# Computed Fermi velocity and maximum atomic spin moment of crystals that contain iron

The values of Fermi velocity and maximum atomic spin moment in the table come from LDA calculations in VASP on 12 crystals that contain iron. The crystal structures stem from an earlier PBE relaxation.

| crystal | structure | mean Fermi velocity (×10⁵ m/s) | max. spin moment of an atom (μB) |
|---|---|---|---|
| FeAg | R-3m | 3.638 | 2.7 |
| FeCo | CsCl type | 3.245 | 2.7 |
| Fe2CoPd | I4/mmm | 3.099 | 2.7 |
| MnFeTe2 | P-3m1 | 3.010 | 3.4 |
| ScTaFeCo | P4mm | 2.626 | 0.4 |
| MnFe2 | CdI2 type | 2.525 | 2.0 |
| MnFeCoPt | P4mm | 2.510 | 3.4 |
| FeCoPd2 | Pmmm | 2.510 | 2.9 |
| Fe2CoNi | Imm2 | 2.266 | 2.2 |
| AlFe3 | Fm-3m | 2.242 | 2.3 |
| Fe3Si | Fm-3m | 1.897 | 2.4 |
| FeO | NiAs type | 1.771 | 3.2 |

The maximum atomic spin moment does not follow the Fermi velocity in any clear way here. Despite a similar Fermi velocity, 2.525 ×10⁵ m/s for MnFe2 and 2.510 ×10⁵ m/s for MnFeCoPt, the two differ clearly in the maximum atomic spin moment: 2.0 μB against 3.4 μB.